We ran PBEsol calculations in the unnamed code for 8 nitrogen vacancies, and the table shows the resulting density of states near the Fermi level and outward shift of the neighbours.

| crystal | crystal structure | defect | DOS within 0.4 eV of the Fermi level (states/eV per atom) | mean outward shift of neighbours (Å) |
|---|---|---|---|---|
| Hf2AlN | P6_3/mmc | N vacancy, cell of 31 atoms | 0.45 | 0.04 |
| AlGaAsN | P3m1 | N vacancy, cell of 35 atoms | 0.20 | −0.16 |
| AlGa3AsN3 | P3m1 | N vacancy (site 3 of 6), cell of 47 atoms | 0.18 | −0.08 |
| Zr3HfTi2N6 | Cm | N vacancy (next to 2 Hf, 2 Ti and 2 Zr), cell of 35 atoms | 0.39 | 0.07 |
| TaNb3VN5 | P3m1 | N vacancy (site 4 of 5), cell of 39 atoms | 0.24 | 0.01 |
| TaNbN2 | P-6m2 | N vacancy, cell of 47 atoms | 0.25 | −0.01 |
| Ti5Ge3N | P6_3/mcm | N vacancy, cell of 35 atoms | 0.62 | 0.09 |
| Ca4In2N | I4_1/amd | N vacancy, cell of 27 atoms | 0.35 | 0.12 |

Looking at outward shift of the neighbours and density of states near the Fermi level side by side, most crystals with a larger outward shift of the neighbours also show a higher density of states near the Fermi level. The trend does not hold for the N vacancy in Ca4In2N and the N vacancy in Hf2AlN. The N vacancy in Ca4In2N has a larger outward shift of the neighbours than the N vacancy in Hf2AlN (0.12 Å and 0.04 Å). Its density of states near the Fermi level of 0.35 states/eV per atom is still lower than the 0.45 states/eV per atom of the N vacancy in Hf2AlN. Among the crystals in the table, the N vacancy in Ca4In2N has the largest outward shift of the neighbours at 0.12 Å, and the N vacancy in AlGaAsN has the smallest at −0.16 Å. If you split the table, the 3 crystals that contain aluminium come to a mean outward shift of the neighbours of −0.07 Å, compared with 0.06 Å for the rest.